## Table of density of states near the Fermi level and surface energy for films with (10-10) faces

The table below lists the density of states near the Fermi level and surface energy of 14 films with (10-10) faces, as I calculated them with PBEsol in VASP 6.6.1.

| crystal | crystal structure | film | DOS within 0.2 eV of the Fermi level (states/eV per atom) | surface energy (J/m²) |
|---|---|---|---|---|
| Ta2V3Si(10-10) | P6_3/mmc | 8.4 Å | 1.1 | 3.04 |
| MnPdTe2(10-10) | P-3m1 | 10.7 Å | 0.5 | 0.55 |
| MoN(10-10) | P6_3/mmc | 12.3 Å | 0.5 | 2.32 |
| PtRh(10-10) | R-3m | 6.3 Å | 1.8 | 2.39 |
| Ta2NbC3(10-10) | P-3m1 | 8.2 Å | 0.4 | 3.62 |
| Zr2HfN3(10-10) | P-3m1 | 5.6 Å | 0.5 | 2.86 |
| TaN(10-10) | NiAs type | 7.7 Å | 0.4 | 2.49 |
| PdBi(10-10) | NiAs type | 14.7 Å | 0.6 | 0.81 |
| La(10-10) | hcp | 6.3 Å | 2.0 | 0.84 |
| Al2PN(10-10) | R-3m | 3.6 Å | 0.3 | 1.28 |
| TiGaNi(10-10) | P-62m | 5.8 Å | 1.2 | 2.44 |
| Al3CoNi2(10-10) | P-3m1 | 14.0 Å | 0.6 | 2.24 |
| TiNbN2(10-10) | P-3m1 | 7.6 Å | 0.6 | 2.06 |
| MnCrTe2(10-10) | P-3m1 | 3.5 Å | 0.7 | 0.61 |

Knowing the surface energy of a crystal in this table tells little about its density of states near the Fermi level. The density of states near the Fermi level of La(10-10), 2.0 states/eV per atom, is the highest in the table, and that of Al2PN(10-10), 0.3 states/eV per atom, is the lowest. I split the table into the 5 crystals that contain nitrogen and the others. The mean density of states near the Fermi level is 0.5 states/eV per atom for the first group and 1.0 states/eV per atom for the second.